Computed maximum gap near the Fermi level and change in volume per atom for a set of cerium-doped crystals that contain oxygen

We compute the maximum gap near the Fermi level and change in volume per atom of 10 cerium-doped crystals that contain oxygen with PBEsol, using VASP, and collect the results in the table below.

| crystal | crystal structure | defect | max. gap near the Fermi level (eV) | change in volume (%) |
|---|---|---|---|---|
| Al2O3 | R-3c | Ce-doped, cell of 40 atoms | 4.544 | 4.7 |
| Al3GaO6 | R3 | Ce-doped, cell of 40 atoms | 3.913 | 4.3 |
| Sc2AlGaO6 | R3 | Ce-doped, cell of 40 atoms | 3.830 | 2.3 |
| La2Zr2O7 | Fd-3m | Ce-doped, cell of 44 atoms | 3.509 | −0.3 |
| Sc2AlInO6 | R3 | Ce-doped, cell of 40 atoms | 3.471 | 2.8 |
| Al3InO6 | R3 | Ce-doped, cell of 40 atoms | 2.982 | 6.0 |
| HfO2 | P4_2/nmc | Ce-doped, cell of 24 atoms | 2.145 | 2.7 |
| BaTiO3 | Amm2 | Ce-doped, cell of 30 atoms | 1.968 | −2.4 |
| SrTiO3 | cubic perovskite | Ce-doped, cell of 40 atoms | 1.805 | 5.2 |
| In2O3 | R-3c | Ce-doped, cell of 30 atoms | 1.297 | 2.5 |

The table spans maximum gap near the Fermi level values between 1.297 eV, for Ce-doped In2O3, and 4.544 eV, for Ce-doped Al2O3. In this set, the change in volume per atom does not follow the maximum gap near the Fermi level in any evident way. We split the table into the 5 crystals that contain aluminium and the others. Their mean maximum gap near the Fermi level is 3.748 eV and 2.145 eV, respectively.